## Crystals that contain indium and their calculated effective hole mass, volume per atom and formation energy

For this part of the work we calculated the effective hole mass, volume per atom and formation energy of 11 crystals that contain indium, using PBE as implemented in VASP, and the results are collected in the table below. PBE usually gives volumes slightly larger than measured, and so densities that are slightly too low. Whether each of these crystals can be prepared is not something the calculations can answer, and a number of them exist only on paper.

| crystal | structure | hole mass (mₑ) | volume per atom (Å³) | formation energy (eV/atom) |
|---|---|---|---|---|
| Al6GaInB4As12 | P1 | 0.167 | 20.570 | -0.122 |
| ScIn3N4 | Cm | 0.303 | 15.706 | -0.337 |
| In2TeS | Cm | 0.885 | 30.470 | -0.366 |
| ZnGaInTe4 | I-4 | 0.196 | 33.242 | -0.377 |
| AlGa3In2P6 | C2 | 0.204 | 22.559 | -0.380 |
| AlInP2 | P-4m2 | 0.244 | 23.423 | -0.417 |
| Hf2Ga2InN5 | R-3m | 0.466 | 12.489 | -0.650 |
| ScAlInN3 | P2_1/m | 0.665 | 11.032 | -0.825 |
| Sc3InN4 | Cmmm | 0.432 | 11.920 | -1.324 |
| GaInBi2O6 | P-6m2 | 1.384 | 14.879 | -1.387 |
| Sc2AlGa3In2O12 | R3 | 5.115 | 11.045 | -2.288 |

Looking across the table, the formation energy and the volume per atom mostly move together, so that a higher formation energy usually comes with a larger volume per atom. This tendency does not hold everywhere. Al6GaInB4As12 has a higher formation energy than ZnGaInTe4 (-0.122 eV/atom against -0.377 eV/atom), yet its volume per atom of 20.570 Å³ is smaller than the 33.242 Å³ of ZnGaInTe4.